# Crystals that contain silver and their calculated band gaps

In the table below are the band gaps of 17 crystals that contain silver. These values were not taken from elsewhere but calculated by us with B1WC in VASP. All calculations start from structures that had previously been relaxed with r2SCAN. No calculation stands behind the mean atomic mass, which we obtained from the formula of each crystal.

```
crystal	mean atomic mass (u)	band gap (eV)
YAgO2 (R-3m)	57.2	3.7
Y2ScCu2AgO6 (C2)	46.1	3.7
Y2ScAg3O6 (C2/m)	53.5	3.6
Y2ScCuAg2O6 (C2)	49.8	3.6
AgCSN (R3m)	41.5	3.4
ScAlCuAgS4 (I-4)	46.4	2.7
Sc2CuAgS4 (I-42m)	48.7	2.5
Al2CuAgS4 (I-42m)	44.2	2.5
AlGa2Ag3S6 (P31c)	56.9	2.1
BeAg2SnS4 (I-4)	59.0	2.0
Ag4SiGeS6 (P1)	60.4	1.9
TlAgTe (Pnma)	146.6	1.3
CuAg2PSe4 (I-4)	78.3	1.3
TlAgS (Pnma)	114.8	1.2
Cu2Ag4AsPSe8 (C2)	81.0	0.8
GaAgTe2 (P-4m2)	108.2	0.5
In2AgBiSe2 (I-4m2)	117.4	0.0
```

If we group together the 4 crystals that contain yttrium, their mean band gap comes to 3.7 eV, while the other crystals average 1.7 eV. On the whole, crystals with a larger band gap tend to have a lower mean atomic mass, although the trend is not without exceptions. Against this trend, YAgO2 combines a larger band gap than Al2CuAgS4 (3.7 eV versus 2.5 eV) with a mean atomic mass that is higher (57.2 u versus 44.2 u).